Values of band gaps calculated for crystals of space group Immm

Calculations with TASK, carried out in GPAW, provided the band gaps of the 8 crystals of space group Immm given in the table. The structures used here were obtained from a previous relaxation with r2SCAN. Mean atomic masses were obtained from the chemical formulas rather than from the calculations.

| crystal | band gap (eV) | mean atomic mass (u) |
|---|---|---|
| LiC | 4.201 | 9.48 |
| AlIn2N3 | 1.852 | 49.77 |
| Zr2HfSiO8 | 3.976 | 43.08 |
| Sc2TeS2 | 1.548 | 56.33 |
| AlGa2N3 | 2.661 | 34.74 |
| Sc2AlN3 | 1.290 | 26.49 |
| HfSiSn2O8 | 3.944 | 47.67 |
| Y2AlN3 | 1.564 | 41.14 |

The mean atomic mass does not follow the band gap in any clear way for these crystals.